# Mean nearest-neighbour distance and minimum optical phonon frequency of crystals that contain selenium

For 15 crystals that contain selenium, we compute the mean nearest-neighbour distance and minimum optical phonon frequency with CHGNet 0.3.0, using the chgnet package, and collect the results in the table below.

| crystal | structure | mean nearest-neighbour distance (Å) | min. optical phonon at Γ (cm⁻¹) |
|---|---|---|---|
| Pb4Se3S | Pm-3m | 3.08 | −50.1 |
| Pb2SeS | R-3m | 3.04 | −26.7 |
| Sn3Se2S | P-3m1 | 2.98 | 28.4 |
| Hg2TeSe | R3m | 2.78 | 10.8 |
| Cd2TeSe | R3m | 2.75 | 13.9 |
| Ba2Fe2Se2Br2O | I4/mmm | 2.75 | 50.0 |
| Cd2TeSe | P-4m2 | 2.74 | 28.0 |
| HgSe | wurtzite | 2.70 | 21.2 |
| Mg3Te2Se | Imm2 | 2.67 | 39.6 |
| Zn4Se3S | Pm-3m | 2.65 | −104.9 |
| CrAgSe2 | R3m | 2.55 | −27.3 |
| Zn2TeSe | R3m | 2.54 | 37.1 |
| MgZn5Te3Se3 | P3m1 | 2.54 | 11.0 |
| CaSnSeO2 | Amm2 | 2.34 | −172.7 |
| ZnSeO4 | P2/c | 1.81 | 89.9 |

ZnSeO4 has the highest minimum optical phonon frequency in the table (89.9 cm⁻¹), and CaSnSeO2 has the lowest minimum optical phonon frequency (−172.7 cm⁻¹). Sorting the crystals by mean nearest-neighbour distance does not bring the minimum optical phonon frequency into any clear order. The minimum optical phonon frequency declines steadily through the series Zn2TeSe 37.1 cm⁻¹, Cd2TeSe (R3m) 13.9 cm⁻¹, Hg2TeSe 10.8 cm⁻¹, in which one element moves down its group. We list imaginary phonon frequencies as negative numbers in the table. Whenever one appears, the structure is not stable in the form we give it. The calculations leave open whether each crystal can be made. Some of them are known only on paper.